# Crystals of space group Imm2: band gaps

This table holds calculated band gaps of 11 crystals of space group Imm2. Method: r2SCAN+D3(BJ), program: GPAW 26.7.0. The structures used here are PBEsol relaxations. Mean atomic masses come from the formulas, not from the calculations.

| crystal | band gap (eV) | mean atomic mass (u) |
|---|---|---|
| Ga3As2P | 1.48 | 65 |
| Mg5TeSe4 | 2.61 | 57 |
| Al4GaAs5 | 1.81 | 55 |
| Ge2SnPb2C | 0.00 | 115 |
| In3AsP2 | 0.73 | 80 |
| Al3AsP2 | 1.81 | 36 |
| Si2Ge3C | 0.00 | 48 |
| AlGa2As3 | 1.43 | 65 |
| Ga3AsP2 | 1.74 | 58 |
| NaLiGe2 | 0.00 | 44 |
| SrAl2Ga2 | 0.00 | 56 |

The mean atomic mass does not follow the band gap in any clear way here.